## Crystals that contain aluminium: maximum atomic spin moments

Using CP2K 2026.2 with PBE, we calculated the maximum atomic spin moments of 12 crystals that contain aluminium. The table summarises these values. We take the crystal structures as relaxed earlier with PBEsol. The mean atomic mass is simply worked out from the formula, so it is not a result of the calculations.

```
crystal      structure  max. spin moment of an atom (μB)  mean atomic mass (u)
AlNiO3             R-3                             0.847                    27
Mn3AlNi4         Im-3m                             3.719                    53
AlCoCu            Fmmm                             1.359                    50
MnAl2Te4          Fmm2                             4.591                    88
VCr2AlSe6           R3                             3.360                    66
Mn3Al5CdCu3       P4mm                             3.103                    50
Ti2AlGaO6           R3                             1.119                    29
Mn3Al5Cu3Hg       P4mm                             3.207                    58
Mn3AlPt4         Im-3m                             4.200                   122
Al2RuBiO6           R3                             0.834                    46
Al8Co3Ni5         Pmmm                             0.694                    43
AlFe2O4         spinel                             3.976                    29
```

Crystals with a larger maximum atomic spin moment mostly have a higher mean atomic mass as well, although this is a tendency rather than a strict rule. An exception appears with AlFe2O4 and AlCoCu. The mean atomic mass of AlFe2O4 is lower (29 u, against 50 u for AlCoCu), even though AlFe2O4 has the larger maximum atomic spin moment (3.976 μB, against 1.359 μB). For the 5 crystals that contain manganese, the mean maximum atomic spin moment comes to 3.764 μB. The remaining crystals average 1.741 μB.